### Calculated volume per atom and minimum optical phonon frequency of crystals that contain platinum

For 13 crystals that contain platinum I have computed the volume per atom and minimum optical phonon frequency with PBEsol, using VASP 6.6.1. The results are collected in the table below.

| crystal | structure | volume per atom (Å³) | min. optical phonon at Γ (cm⁻¹) |
|---|---|---|---|
| AlCuPt | half-Heusler | 15.3 | 171 |
| NiPd2PtSi4 | Pm | 14.0 | 89 |
| NbPt3 | P6_3/mmc | 15.4 | 85 |
| PtRu9 | P-6m2 | 13.5 | 52 |
| Al3NiPtIr | P4mm | 13.2 | 75 |
| ScInPt2 | Heusler | 17.2 | 66 |
| AgPtMo2 | Pmm2 | 15.2 | 89 |
| Al4Ni3Pt | Cmmm | 12.4 | 99 |
| FeNi6Pt | Fm-3m | 11.2 | 110 |
| Al4CoPt | P4/mmm | 16.0 | 110 |
| Ni4PtSi5 | P4/mmm | 11.6 | 24 |
| TaGaPt2 | Heusler | 15.8 | 32 |
| CaPt | P2_13 | 20.9 | -28 |

No crystal in the table exceeds CaPt in volume per atom (20.9 Å³), and none falls below FeNi6Pt (11.2 Å³). The minimum optical phonon frequency gives little indication of the volume per atom here. The two do not appear to be related in any clear way. If I take only the 5 crystals that contain nickel, the mean volume per atom comes to 12.5 Å³. The remaining crystals give a mean of 16.2 Å³.

I list imaginary phonon frequencies as negative numbers in the table. Any such value shows that the crystal, as given here, is not a stable structure.